Maximum zone-centre phonon frequency without LO shift, transverse speed of sound and longitudinal speed of sound for a set of crystals that contain tellurium

For this exercise we took 7 crystals that contain tellurium and calculated their maximum zone-centre phonon frequency without LO shift, transverse speed of sound and longitudinal speed of sound with MACE-MPA-0, using MACE. The results are in the table.

```
crystal,structure,"max. phonon at Γ, no LO shift (cm⁻¹)",transverse speed of sound (km/s),longitudinal speed of sound (km/s)
AgSnTeSe,R3m,135,1.544,3.2
Hf2TeS3,Ima2,308,1.867,3.2
TiZnCu2Te4,Aem2,245,1.445,3.2
Ge2Pb2Te3Se,Pmmm,153,1.865,3.3
Zn6CdTe5Se2,R3m,211,1.899,3.6
ScCuTe2,P3m1,214,1.965,3.9
MgSnTeS,P4/mmm,204,2.205,4.0
```

The highest maximum zone-centre phonon frequency without LO shift in the table belonged to Hf2TeS3, with 308 cm⁻¹, and the lowest to AgSnTeSe, with 135 cm⁻¹. In this set of crystals, the longitudinal speed of sound told us little about the maximum zone-centre phonon frequency without LO shift. We saw no clear pattern between them.